Results for crystals that contain nitrogen: Fermi velocities

For 7 crystals that contain nitrogen, the Fermi velocities were calculated with SCAN, using VASP. The values are collected below. Structural relaxation was done first, with PBEsol, and the calculations here were run on the resulting structures. The mean atomic mass needs no calculation of the crystal. It is fixed by the chemical formula.

| crystal | mean atomic mass (u) | mean Fermi velocity (×10⁵ m/s) |
|---|---|---|
| WN (zinc blende) | 98.92 | 4.82 |
| ZrN (NiAs type) | 52.62 | 5.00 |
| WMoN2 (Pmm2) | 76.95 | 5.81 |
| GaInAsN (P3m1) | 68.37 | 4.55 |
| HfTaCN (P3m1) | 96.36 | 3.35 |
| ZrMoN2 (R-3m) | 53.80 | 5.02 |
| HfN (rock salt) | 96.25 | 11.24 |

The Fermi velocity is highest for HfN (11.24 ×10⁵ m/s) and lowest for HfTaCN (3.35 ×10⁵ m/s). There is no clear connection here between the mean atomic mass and the Fermi velocity. For HfTaCN the mean atomic mass is 96.36 u and the Fermi velocity 3.35 ×10⁵ m/s. For HfN the mean atomic mass is about the same, 96.25 u, but the Fermi velocity is 11.24 ×10⁵ m/s.